GPAW 26.7.0 calculations with LDA provided the bulk modulus and minimum direct gap of the 8 crystals of space group P6_3/mmc in the table.

```
crystal,bulk modulus (GPa),minimum direct gap (eV)
MoS2,62,1.8
BaLiBi,33,0.5
NaF,48,5.5
BaLiAs,42,0.7
KNbO2,169,1.5
Li3As,40,1.9
WSe2,55,1.6
WS2,64,1.9
```

KNbO2 has the highest bulk modulus in the table, 169 GPa. The lowest value, 33 GPa, belongs to BaLiBi. No clear relation between the bulk modulus and the minimum direct gap is apparent in the table.